### Density and mean nearest-neighbour distance in crystals of space group Fm-3m that contain germanium

Calculations with PET-OMat-S in UPET 0.3.1 gave the density and mean nearest-neighbour distance of 8 crystals of space group Fm-3m that contain germanium. The table shows the results. The column for mean atomic mass does not come from the calculations. It is taken from the formula.

| crystal | density (g/cm³) | mean nearest-neighbour distance (Å) | mean atomic mass (u) |
|---|---|---|---|
| Au3Ge | 15.1 | 2.8703 | 165.88 |
| Cu7Ge | 8.7 | 2.5894 | 64.68 |
| Mn3Ge | 8.4 | 2.4830 | 59.36 |
| Ba2ZrGeO6 | 6.5 | 2.1672 | 53.45 |
| CaTi2GeO6 | 4.3 | 2.1052 | 30.44 |
| CaAl2GeO6 | 4.1 | 2.0288 | 26.27 |
| ScTaGe2S6 | 4.1 | 2.6053 | 56.35 |
| Ca6GeSnO2 | 3.5 | 2.5967 | 46.38 |

Au3Ge has the largest mean nearest-neighbour distance in the table, 2.8703 Å. CaAl2GeO6 has the smallest, 2.0288 Å. Crystals with a higher mean atomic mass mostly have a larger mean nearest-neighbour distance as well. Cu7Ge and ScTaGe2S6 break the pattern. The mean atomic mass is 64.68 u for Cu7Ge and 56.35 u for ScTaGe2S6. The mean nearest-neighbour distance is 2.5894 Å for Cu7Ge and 2.6053 Å for ScTaGe2S6, so that of Cu7Ge is smaller.